The values in this table come from PBE calculations in VASP 6.6.1 and cover the defect formation energy and maximum atomic spin moment of 9 point defects in crystals that contain indium.

```
crystal    crystal structure                                              defect  defect formation energy (eV)  max. spin moment of an atom (μB)
In2PN                  P-4m2                         P vacancy, cell of 31 atoms                           0.8                               0.0
InAgO2                  R-3m                        Ag vacancy, cell of 27 atoms                           1.4                               0.1
Al2InAs2P               Imm2  Al-on-As antisite (next to 4 Al), cell of 30 atoms                           3.6                               0.1
GaInCu2O4               Pmma                        Ga vacancy, cell of 31 atoms                           6.3                               0.2
MgGaInO4                 R3m                        Mg vacancy, cell of 27 atoms                           8.8                               0.4
LiInSnO4              Pmc2_1                        Li vacancy, cell of 27 atoms                           4.7                               0.4
Ga3InO6                   R3                        In vacancy, cell of 39 atoms                           7.7                               0.4
Ga3InN4               P6_3mc                        Ga vacancy, cell of 31 atoms                           6.7                               0.5
GaInCuO4                 R3m                        In vacancy, cell of 27 atoms                           5.4                               0.6
```

A larger maximum atomic spin moment tends to go with a higher defect formation energy in this table. Counter to this tendency, the defect formation energy of the In vacancy in GaInCuO4 (5.4 eV) is lower than that of the Mg vacancy in MgGaInO4 (8.8 eV), even though the maximum atomic spin moment of the In vacancy in GaInCuO4 is larger (0.6 μB vs 0.4 μB).